The table lists the Young's modulus, transverse speed of sound and Poisson's ratio of 10 crystals that contain yttrium, calculated with MACE-MPA-0 in MACE.

```
crystal     structure  Young's modulus (GPa)  transverse speed of sound (km/s)  Poisson's ratio
BaY2FeO6          R-3                  66.35                              2.23            0.349
Y5ScAs3Te3         Cm                 101.49                              2.66            0.247
Y2TaNbO8           P2                 160.78                              3.12            0.306
Y2CuO4         I4/mmm                 150.76                              3.15            0.333
Y2NbBiO7         Imma                 187.02                              3.41            0.291
Ba2YNbO6        Fm-3m                 174.90                              3.42            0.280
Y2O3             C2/m                 162.59                              3.42            0.311
YInSi2O7           C2                 153.62                              3.67            0.312
YSc4GaN6         P2/m                 277.46                              4.77            0.234
YSc2N3           Cmcm                 342.73                              5.46            0.194
```

The highest transverse speed of sound belongs to YSc2N3, at 5.46 km/s. The lowest transverse speed of sound belongs to BaY2FeO6, at 2.23 km/s. There is a general trend in the table. When the Young's modulus is higher, the transverse speed of sound is in most cases higher as well. The trend does not hold for Y2NbBiO7 and YInSi2O7. Although Y2NbBiO7 has the higher Young's modulus, 187.02 GPa compared with 153.62 GPa, its transverse speed of sound of 3.41 km/s is lower than that of YInSi2O7, 3.67 km/s. A mean transverse speed of sound of 3.20 km/s is found for the 7 crystals that contain oxygen, against 4.30 km/s for the remaining ones.